We calculated the effective electron mass and minimum direct gap of 6 sheets that contain molybdenum with GLLB-SC in GPAW 26.7.0. The table gives the values. The crystal structures had been relaxed beforehand with rev-vdW-DF2.

| crystal | form | electron mass (mₑ) | minimum direct gap (eV) |
|---|---|---|---|
| MoO3 | 2 layers | 0.68 | 4.0 |
| MoS2 | single layer | 0.45 | 2.4 |
| MoSe2 | single layer | 0.54 | 2.1 |
| Mo2SeS3 | 2 layers | 0.51 | 1.6 |
| MoTe2 | 2 layers | 0.54 | 1.5 |
| MoTeSe | 3 layers | 0.62 | 1.5 |

The effective electron mass ranged from 0.45 mₑ for MoS2 to 0.68 mₑ for MoO3, so these two crystals had the smallest and the largest effective electron mass in the set. The effective electron mass did not follow the minimum direct gap in any clear way across these crystals.